I calculated the density and Debye temperature of 8 crystals of space group P4mm with PET-MAD-S 1.6, using UPET, and the values are collected below.

```
crystal    density (g/cm³)  elastic Debye temperature (K)
Zr2Ge2PBr              6.4                            390
Rb2Mg2SbP              3.4                            243
Cu2PtRh               13.5                            355
Ta2Si3Ge               9.8                            486
Zr2Ge2PI               6.2                            289
Cs2Na2TeS              3.7                            167
Ca4ZnBi                3.7                            227
Zr2Ge2PCl              5.9                            420
```

At the top of the range in Debye temperature is Ta2Si3Ge with 486 K, at the bottom Cs2Na2TeS with 167 K. The Debye temperature and the density tend to go together: a higher Debye temperature mostly comes with a higher density. An exception to this tendency: Zr2Ge2PCl has a Debye temperature of 420 K, above the 355 K of Cu2PtRh, but its density (5.9 g/cm³) is lower than that of Cu2PtRh (13.5 g/cm³).